### Point defects in crystals that contain germanium: defect formation energy, maximum shift of a host atom and outward shift of the neighbours

For this report, the defect formation energy, maximum shift of a host atom and outward shift of the neighbours of 9 point defects in crystals that contain germanium were calculated with PBE using CP2K, and the results are collected in the following table.

```
crystal	crystal structure	defect	defect formation energy (eV)	max. shift of a host atom (Å)	mean outward shift of neighbours (Å)
Si3Ge	R3m	Si-on-Ge antisite (site 1 of 2), cell of 32 atoms	0.03	0.05	0.0
SiGe5	Cm	Ge-on-Si antisite, +1.5% biaxial strain in the (11-20) plane, cell of 24 atoms	0.06	0.05	0.0
NiPdGe	P4/nmm	Ni vacancy, cell of 23 atoms	0.82	0.08	0.0
Si3Ge3N8	Pm	N vacancy (site 4 of 8), cell of 27 atoms	2.27	0.10	-0.1
Si2GeSn3	P3m1	Ge-on-Sn antisite (next to 3 Si and 1 Sn), cell of 24 atoms	0.07	0.14	-0.1
Si7Ge	I-42m	Si vacancy (site 1 of 3), cell of 31 atoms	3.52	0.18	-0.2
SiGe3	P-4m2	Si vacancy, cell of 31 atoms	2.59	0.22	-0.2
Ge3N4	Fd-3m	Ge vacancy (4-fold site), cell of 27 atoms	7.36	0.30	0.3
Si2Ge3Sn	P3m1	Ge vacancy (next to 4 Si), cell of 23 atoms	2.30	2.09	-0.6
```

The maximum shift of a host atom and the defect formation energy appear to be linked, since a larger maximum shift of a host atom generally comes with a higher defect formation energy in this set. Not all crystals fit this pattern, as the case of the Ge vacancy in Si2Ge3Sn and the Si vacancy in Si7Ge shows: the maximum shift of a host atom of the Ge vacancy in Si2Ge3Sn is larger (2.09 Å against 0.18 Å), while its defect formation energy is lower (2.30 eV against 3.52 eV). The two ends of the range of defect formation energy are the Ge vacancy in Ge3N4, with the highest defect formation energy of 7.36 eV, and the Si-on-Ge antisite in Si3Ge, with the lowest defect formation energy of 0.03 eV. The defects are taken to be neutral, and their energies are given for atoms exchanged with the pure elements.